# Single layers: band gap and electron affinity

This table collects 12 single layers together with their band gap and electron affinity. The values come from calculations with PBEsol, run in Quantum ESPRESSO. Keep in mind that the structures were first relaxed with PBE, and only then were the values calculated with another method.

```
crystal     band gap (eV)  electron affinity (eV)
CdSnCl4             2.959                     3.9
GeSnO2              2.892                     2.6
PbO                 2.470                     2.1
GeC                 2.044                     2.9
Si2GeP3             1.700                     4.1
MoS2                1.665                     4.3
Ge2AsP              1.453                     4.0
Hf4PtSe2S8          0.965                     5.0
ZnO                 0.727                     3.7
Hf3Se5S             0.684                     5.0
Ti2SeS3             0.420                     5.9
S3Br                0.194                     5.1
```

The electron affinity runs from 2.1 eV for PbO up to 5.9 eV for Ti2SeS3. Crystals with a larger band gap mostly have a smaller electron affinity. Si2GeP3 and ZnO go against this. With 1.700 eV, Si2GeP3 has the larger band gap (for ZnO it is 0.727 eV), but the electron affinity of Si2GeP3, 4.1 eV, is larger than that of ZnO, 3.7 eV. We can split the table into two groups: 5 crystals that contain sulfur, with a mean electron affinity of 5.1 eV, and the rest, with a mean of 3.3 eV.